### Surface energy, density of states near the Fermi level and work function of films that contain gold

This table holds surface energy, density of states near the Fermi level and work function for 7 films that contain gold. The values come from PBEsol calculations in VASP 6.6.1.

```
crystal,crystal structure,film,surface energy (J/m²),DOS within 0.2 eV of the Fermi level (states/eV per atom),work function (eV)
AuRhPb4(100),I422,13.9 Å,0.522,0.510,3.80
AuSn2(100),Pbca,3.5 Å,0.603,0.462,4.47
Cu3AuSn4(010),C2/m,8.4 Å,0.946,0.455,4.56
MgAu(110),CsCl type,16.1 Å,0.960,0.321,4.15
MnAu4(110),I4/m,9.1 Å,1.418,0.394,4.97
Cu5Au2(100),C2/m,13.1 Å,1.455,0.297,4.86
CuAu(100),Pmmn,7.0 Å,1.489,0.286,4.88
```

The largest work function belongs to MnAu4(110), the smallest to AuRhPb4(100). Crystals with a larger work function mostly have a higher surface energy. One exception: AuSn2(100) has a larger work function than MgAu(110) (4.47 eV against 4.15 eV), while its surface energy is lower (0.603 J/m² against 0.960 J/m²).